## Crystals that contain strontium compared by volume per atom and density

We calculated the volume per atom and density of 13 crystals that contain strontium with WC in SIESTA, and the results are listed below. The mean atomic mass is not a result of the calculations. It follows directly from the formula.

```
crystal                    mean atomic mass (u)  volume per atom (Å³)  density (g/cm³)
SrCrO3 (cubic perovskite)                    38                 10.84             5.75
BaSrTi2O6 (P4/mmm)                           42                 12.19             5.68
Sr2HfTiO6 (I4/m)                             50                 12.62             6.55
KSrNb2O6 (P4/mmm)                            41                 12.85             5.28
Ba2SrHfTi2O9 (P3m1)                          52                 12.91             6.69
SrSnO3 (Imma)                                51                 13.53             6.24
SrCuO2 (Cmcm)                                46                 14.15             5.37
SrGa4 (I4/mmm)                               73                 20.84             5.84
Sr2N (R-3m)                                  63                 27.94             3.75
SrSn2Pb (P4/mmm)                            133                 29.08             7.60
SrSe (rock salt)                             83                 29.92             4.62
SrPb3 (R-3m)                                177                 31.04             9.49
Sr3Ca4 (Cm)                                  60                 43.09             2.33
```

Looking down the volume per atom column, the largest value belongs to Sr3Ca4 (43.09 Å³) and the smallest to SrCrO3 (10.84 Å³). On the whole, crystals with a higher mean atomic mass also have a larger volume per atom, though not every pair follows this. SrSn2Pb goes against this: its mean atomic mass is higher than that of Sr3Ca4 (133 u against 60 u), yet its volume per atom is smaller (29.08 Å³ against 43.09 Å³).